# Mean nearest-neighbour distance and formation energy of crystals that contain tungsten

The mean nearest-neighbour distance and formation energy shown for these 8 crystals that contain tungsten are calculated values, obtained with PBE in VASP 6.6.1. The mean atomic mass is not a calculated result. It follows directly from the chemical formula.

```
crystal	mean nearest-neighbour distance (Å)	formation energy (eV/atom)	mean atomic mass (u)
Ti4CrWN6 (C2/m)	2.0958	-1.2234	43
Ba3W2O8 (R-3m)	2.0353	-2.4278	70
TiAl2W (P3m1)	2.7882	0.0371	71
WO2 (rutile)	1.9843	-1.8592	72
ReWP4 (Cm)	2.2737	-0.3200	82
HfWN2 (Imm2)	2.2136	-0.8226	98
W2P (I4_1/amd)	2.4468	0.4545	133
ReW3 (Pm-3n)	2.5851	0.0182	184
```

Sorting the table by formation energy reveals a broad trend: crystals with a higher formation energy mostly have a larger mean nearest-neighbour distance too. One pair that goes against it is WO2 and Ba3W2O8. Although WO2 has the higher formation energy, -1.8592 eV/atom compared with -2.4278 eV/atom, its mean nearest-neighbour distance of 1.9843 Å is smaller than the 2.0353 Å of Ba3W2O8. The highest formation energy in the table belongs to W2P, at 0.4545 eV/atom, and the lowest formation energy to Ba3W2O8, at -2.4278 eV/atom.